### Computed band gap on the k-point mesh, volume per atom, net spin moment per atom and formation energy across crystals of four elements

The values below are band gap on the k-point mesh, volume per atom, net spin moment per atom and formation energy of 14 crystals of four elements, computed with PBE+U as implemented in VASP. Zero stands for any gap under 0.1 eV.

| crystal | structure | gap on the k-point mesh (eV) | volume per atom (Å³) | net moment per atom (μB) | formation energy (eV/atom) |
|---|---|---|---|---|---|
| Li2FeO2F | P-3m1 | 1.88 | 9.1 | 0.8 | -2.367 |
| Li3Mn4FeO8 | P-1 | 0.00 | 10.0 | 0.2 | -2.048 |
| MnPb2Sb6O18 | R3m | 1.88 | 13.2 | 0.2 | -1.805 |
| KVCuO3 | C2/c | 1.83 | 16.5 | 0.2 | -1.937 |
| Ca2Mn2Ni5F18 | P-1 | 4.16 | 12.6 | 0.1 | -2.846 |
| InNiHgO4 | Imma | 0.00 | 13.3 | 0.1 | -1.189 |
| Nb4Co3O12F2 | R-3m | 1.85 | 13.2 | 0.1 | -2.419 |
| RbV2NiO7 | P2/c | 0.35 | 13.1 | 0.1 | -2.036 |
| Rb3V2CrO8 | P-3m1 | 2.86 | 16.6 | 0.0 | -2.364 |
| MgTi2MnO6 | R3 | 2.46 | 10.9 | 0.0 | -3.165 |
| Fe2CuSb2O8 | P-1 | 0.70 | 13.1 | 0.0 | -1.595 |
| NaFeSnO4 | Pmc2_1 | 1.89 | 11.7 | 0.0 | -1.947 |
| Sr2FeSb2O8 | C2/m | 1.79 | 18.0 | 0.0 | -2.195 |
| BaSr2V2O8 | R-3m | 3.76 | 15.2 | 0.0 | -3.030 |

Most crystals with a higher formation energy show a smaller band gap on the k-point mesh, although the pattern is not strict. Against this tendency, MnPb2Sb6O18 combines a higher formation energy than Li3Mn4FeO8 (-1.805 eV/atom against -2.048 eV/atom) with a band gap on the k-point mesh that is larger (1.88 eV against 0.00 eV). The formation energy ranges from -3.165 eV/atom for MgTi2MnO6 to -1.189 eV/atom for InNiHgO4.

These calculations do not show whether all of these crystals can be made, and some exist only on paper.